## Effective electron mass and minimum direct gap of crystals that contain zinc, as calculated

What you see in the table are the effective electron mass and minimum direct gap of 8 crystals that contain zinc, calculated with PBE+D3 using CP2K. We took the structures as relaxed with PBE and did not relax them again. It is worth remembering that some of these crystals exist only on paper, and calculations of this kind do not show which of them can be made.

```
crystal      structure  electron mass (mₑ)  minimum direct gap (eV)
Cs2SrZnBr6        I4/m               0.330                     2.69
MgZnAl4O8        F-43m               0.351                     4.29
Cs2CaZnBr6       Fm-3m               0.307                     2.38
MgZnHgTe3         P3m1               0.040                     0.31
Cs2ZnPbBr6        I4/m               0.279                     2.29
ZnHgPbTe3         P3m1               0.125                     0.54
Cs6ZnCdBr10      I-42m               0.462                     3.30
Cs2ZnSnBr6        I4/m               0.244                     1.85
```

Of all the crystals here, Cs6ZnCdBr10 has the largest effective electron mass, at 0.462 mₑ, and MgZnHgTe3 has the smallest, at 0.040 mₑ. The effective electron mass and the minimum direct gap mostly go up together here. Where the effective electron mass is larger, the minimum direct gap is usually larger too.

Not every pair fits. For Cs6ZnCdBr10 the effective electron mass is 0.462 mₑ and for MgZnAl4O8 it is 0.351 mₑ, so Cs6ZnCdBr10 is ahead there. Its minimum direct gap, however, is smaller: 3.30 eV for Cs6ZnCdBr10, 4.29 eV for MgZnAl4O8. Group the crystals into those that contain bromine, 5 of them, and the others. The mean effective electron mass is 0.324 mₑ for the first group and 0.172 mₑ for the second.